Density, bulk modulus and mean nearest-neighbour distance of crystals of space group Pmmm from calculation

The following table reports calculated density, bulk modulus and mean nearest-neighbour distance for 14 crystals of space group Pmmm, obtained with r2SCAN in the unnamed code.

| crystal | density (g/cm³) | bulk modulus (GPa) | mean nearest-neighbour distance (Å) |
|---|---|---|---|
| VNi4Mo | 9.12 | 244.32 | 2.494 |
| TiSnO4 | 5.66 | 220.88 | 1.990 |
| Al4NiPtIrRu | 10.35 | 214.92 | 2.538 |
| Sc3GaN4 | 4.95 | 214.82 | 2.196 |
| VCoSi2 | 6.01 | 210.97 | 2.488 |
| Al4NiPt2Ru | 10.20 | 203.06 | 2.561 |
| BaCaTiRuO6 | 5.80 | 190.90 | 2.104 |
| MnAlNiRh | 7.82 | 178.70 | 2.539 |
| MnGaNiRh | 9.12 | 177.22 | 2.557 |
| TiCu2Mo | 8.22 | 174.19 | 2.589 |
| MnInNiRh | 9.39 | 156.97 | 2.676 |
| TiVSi2 | 4.75 | 156.08 | 2.545 |
| Ti2AlGa | 5.08 | 124.66 | 2.782 |
| CsKPdBr4 | 3.68 | 11.28 | 2.775 |

In general, the bulk modulus decreases as the mean nearest-neighbour distance increases, so that a larger mean nearest-neighbour distance mostly goes with a lower bulk modulus. Comparing Al4NiPtIrRu and BaCaTiRuO6 shows a deviation from this behaviour, since Al4NiPtIrRu combines a larger mean nearest-neighbour distance (2.538 Å against 2.104 Å) with a bulk modulus that is higher (214.92 GPa against 190.90 GPa).

Among the crystals considered, VNi4Mo has the highest bulk modulus (244.32 GPa), whereas CsKPdBr4 has the lowest bulk modulus (11.28 GPa). Along the series MnAlNiRh 178.70 GPa, MnGaNiRh 177.22 GPa, MnInNiRh 156.97 GPa, in which a single element is replaced by the next member down its group, the bulk modulus decreases at every step.